## A survey of volume per atom and density in crystals of three elements

For 9 crystals of three elements, the volume per atom and density were calculated with r2SCAN, using VASP. The results are collected in the table that follows. Mean atomic masses follow from the chemical formulas and are therefore not computed quantities.

```
crystal   structure  volume per atom (Å³)  mean atomic mass (u)  density (g/cm³)
TaNb2N3      Pmn2_1                10.847                  68.1           10.430
Pd3IrSi4       P4mm                14.070                  78.0            9.203
TaInO4       Cmc2_1                12.970                  60.0            7.677
IrMoO5         Pmma                11.515                  52.6            7.584
NiTeSe         P3m1                20.635                  88.4            7.116
CdPbS2       I4/mcm                22.772                  95.9            6.995
WGeO4          Pnna                13.167                  53.4            6.736
SrRuO3         Pnma                12.078                  47.3            6.508
LaAlGe        P-6m2                23.633                  79.5            5.586
```

As a rule, though not without exceptions, the mean atomic mass rises with the volume per atom. One departure from the rule concerns WGeO4 and TaNb2N3. Although WGeO4 has the larger volume per atom (13.167 Å³, compared with 10.847 Å³), its mean atomic mass of 53.4 u is lower than the 68.1 u of TaNb2N3. The volume per atom ranges from 10.847 Å³ for TaNb2N3 to 23.633 Å³ for LaAlGe.